Maximum gap near the Fermi level and maximum atomic spin moment of lithium vacancies: Calculated Values

The table lists the maximum gap near the Fermi level and maximum atomic spin moment of 9 lithium vacancies, calculated with PBE in the unnamed plane-wave code.

| crystal | crystal structure | defect | max. gap near the Fermi level (eV) | max. spin moment of an atom (μB) |
|---|---|---|---|---|
| LiF | rock salt | Li vacancy, cell of 31 atoms | 8.87 | 0.08 |
| Li4SiO4 | P-1 | Li vacancy (site 1 of 4), cell of 53 atoms | 4.82 | 0.13 |
| LiHO | – | Li vacancy, sheet, cell of 23 atoms | 3.82 | 0.08 |
| LiNbO3 | R3c | Li vacancy, cell of 39 atoms | 3.34 | 0.09 |
| LiC | Immm | Li vacancy, −1% biaxial strain in the (001) plane, cell of 63 atoms | 3.27 | 0.04 |
| Li2ZrTeO6 | R3 | Li vacancy (site 1 of 2), cell of 39 atoms | 2.81 | 0.10 |
| Li2CuWMoO8 | P1 | Li vacancy (site 1 of 2), cell of 25 atoms | 1.54 | 0.57 |
| Li3N | P6/mmm | Li vacancy (2-fold site), +1% biaxial strain in the (0001) plane, cell of 31 atoms | 1.01 | 0.31 |
| Li2MgMn3O8 | R-3m | Li vacancy, cell of 55 atoms | 0.86 | 2.46 |

- The largest maximum atomic spin moment in the table belongs to the Li vacancy in Li2MgMn3O8, at 2.46 μB, and the smallest to the Li vacancy in LiC, at 0.04 μB.
- As the maximum atomic spin moment increases, the maximum gap near the Fermi level mostly decreases.
- Compare the Li vacancy in Li4SiO4 with the Li vacancy in LiC: the maximum atomic spin moment is 0.13 μB against 0.04 μB, while the maximum gap near the Fermi level is 4.82 eV against 3.27 eV, so the Li vacancy in Li4SiO4 has the larger maximum gap near the Fermi level despite the larger maximum atomic spin moment.